Data on point defects in crystals that contain tin: defect formation energy and outward shift of the neighbours

Listed here are 14 point defects in crystals that contain tin with their defect formation energy and outward shift of the neighbours. All values were calculated with PET-OMAD-S in UPET.

| crystal | crystal structure | defect | defect formation energy (eV) | mean outward shift of neighbours (Å) |
|---|---|---|---|---|
| SnPbSe2 | Cm | Sn vacancy (site 1 of 3), cell of 23 atoms | 1.0 | 0.06 |
| SiSn | Imm2 | Si-on-Sn antisite (site 2 of 3), cell of 30 atoms | 0.2 | -0.19 |
| Si4GeSn2C5 | Cm | C vacancy (site 4 of 5), cell of 35 atoms | 1.9 | -0.25 |
| GeSn2Te2Se | P3m1 | Sn-on-Se antisite, cell of 24 atoms | 1.2 | 0.00 |
| SiGe2Sn3 | P3m1 | Si vacancy, cell of 23 atoms | -0.1 | -0.47 |
| Cu3AuSn4 | P2/m | Au vacancy, cell of 31 atoms | 0.9 | -0.13 |
| CdHgSnS4 | I-4 | Cd-on-Hg antisite, cell of 35 atoms | -0.9 | -0.01 |
| TaSi3SnC3 | Pmm2 | Sn vacancy, cell of 31 atoms | 2.9 | -0.01 |
| CdSnTeSe | R3m | Sn-on-Te antisite, cell of 28 atoms | 1.3 | -0.05 |
| GaCu6Sn | P-6m2 | Cu vacancy (site 2 of 2), cell of 23 atoms | 0.5 | -0.02 |
| SiGe7Sn4 | P3m1 | Sn vacancy (site 2 of 4), cell of 35 atoms | 1.9 | -0.66 |
| Si5Ge5Sn2 | Cm | Si-on-Sn antisite (site 2 of 2), cell of 36 atoms | -0.3 | -0.18 |
| SiGe2Sn | R3m | Ge vacancy (next to 3 Si and 1 Sn), cell of 27 atoms | 1.3 | -0.51 |
| Si3SnC4 | Cm | Sn-on-Si antisite (site 1 of 3), cell of 32 atoms | 2.4 | 0.17 |

Among these crystals, the largest outward shift of the neighbours belongs to the Sn-on-Si antisite in Si3SnC4, at 0.17 Å, and the smallest to the Sn vacancy in SiGe7Sn4, at -0.66 Å. No clear connection between outward shift of the neighbours and defect formation energy appears in these data. Split by whether they contain germanium, the crystals give mean values of outward shift of the neighbours of -0.34 Å for the 6 that do and -0.02 Å for those that do not.

Only neutral defects are considered. The energies take the pure elements as the source and sink of exchanged atoms.